Calculations with PBEsol in GPAW gave the ionisation energy and band gap of 7 films with (110) faces. The table below shows the results.

```
crystal       crystal structure                    film  ionisation energy (eV)  band gap (eV)
CaYAsS(110)              P4/mmm                   8.5 Å                   3.954          0.337
Si(110)                    C2/m        13.9 Å, H-capped                   4.663          0.982
BPC2(110)                     –  11 Å, B at the surface                   5.057          0.372
GaP(110)            zinc blende                   7.8 Å                   5.402          1.164
AlP(110)            zinc blende                  11.6 Å                   5.634          1.154
LiI(110)              rock salt                  12.8 Å                   5.788          3.718
LiInSe2(110)              I-42d                   8.4 Å                   6.011          1.846
```

Among these crystals, the band gap is largest for LiI(110) and smallest for CaYAsS(110). The values are 3.718 eV and 0.337 eV. Crystals with a higher ionisation energy mostly have a larger band gap as well. BPC2(110) and Si(110) are an exception. BPC2(110) has the higher ionisation energy (5.057 eV against 4.663 eV). Yet its band gap is smaller, at 0.372 eV against 0.982 eV.